The table lists the transverse speed of sound, shear modulus and maximum zone-centre phonon frequency without LO shift of 10 crystals that contain bismuth, calculated with SevenNet-0 in SevenNet.

| crystal | structure | transverse speed of sound (km/s) | shear modulus (GPa) | max. phonon at Γ, no LO shift (cm⁻¹) |
|---|---|---|---|---|
| LiGe2BiO6 | P4/mmm | 3.6 | 91 | 818.3 |
| LiSn2BiO6 | R3 | 2.7 | 53 | 668.5 |
| GaInBi2O6 | P-6m2 | 2.2 | 38 | 595.4 |
| CoSnBi2O6 | R3 | 1.9 | 29 | 594.4 |
| Bi4PIO4 | C2/m | 1.8 | 29 | 416.7 |
| VMnBi2 | P-3m1 | 1.5 | 20 | 206.5 |
| GdPtBi | P4_2/mmc | 1.3 | 21 | 135.4 |
| HoPtBi | P4_2/mmc | 1.3 | 21 | 134.8 |
| Sr3Bi4 | Fdd2 | 1.0 | 7 | 87.7 |
| MgHgBi | P4/nmm | 0.8 | 5 | 190.4 |

The transverse speed of sound ranges from 0.8 km/s for MgHgBi to 3.6 km/s for LiGe2BiO6. A higher transverse speed of sound mostly goes with a higher shear modulus. The trend does not hold for VMnBi2 compared with GdPtBi. With a transverse speed of sound of 1.5 km/s against 1.3 km/s, VMnBi2 still has the lower shear modulus, 20 GPa against 21 GPa.